**Crystals that contain germanium compared by minimum optical phonon frequency, maximum zone-centre phonon frequency without LO shift and volume per atom**

The table lists the minimum optical phonon frequency, maximum zone-centre phonon frequency without LO shift and volume per atom of 9 crystals that contain germanium, which we calculate with r2SCAN in GPAW 26.7.0.

| crystal | min. optical phonon at Γ (cm⁻¹) | max. phonon at Γ, no LO shift (cm⁻¹) | volume per atom (Å³) |
|---|---|---|---|
| Zn2Ge (antifluorite) | 128 | 160.0 | 17.63 |
| Ge2PbSe3 (P-3m1) | -91 | 183.8 | 24.41 |
| FeCo2Ge (Heusler) | 216 | 252.9 | 11.64 |
| Mg2Ge (antifluorite) | 220 | 260.1 | 21.58 |
| KNaAl2Ge2 (P4mm) | 67 | 337.9 | 23.78 |
| Sc3GeSn (Pm-3m) | 37 | 395.8 | 24.99 |
| SiGe5 (Imm2) | 85 | 397.0 | 22.39 |
| Si3Ge4Sn (Pmm2) | 67 | 408.3 | 23.03 |
| SiGe (Pmm2) | 77 | 478.7 | 21.47 |

- Crystals with a larger volume per atom tend to have a lower minimum optical phonon frequency, although the trend is not strict.
- The tendency does not hold for Mg2Ge and Zn2Ge. With a volume per atom of 21.58 Å³, Mg2Ge exceeds Zn2Ge (17.63 Å³) in this respect, but its minimum optical phonon frequency of 220 cm⁻¹ is higher than that of Zn2Ge, which is 128 cm⁻¹.
- The largest volume per atom belongs to Sc3GeSn, with 24.99 Å³. At the other end, the volume per atom of FeCo2Ge is smallest, with 11.64 Å³.
- Close agreement in volume per atom, 21.58 Å³ for Mg2Ge and 21.47 Å³ for SiGe, comes with a clear difference in minimum optical phonon frequency, 220 cm⁻¹ and 77 cm⁻¹.

Negative entries in the table denote imaginary phonon frequencies, which show that the structure is not stable in this form.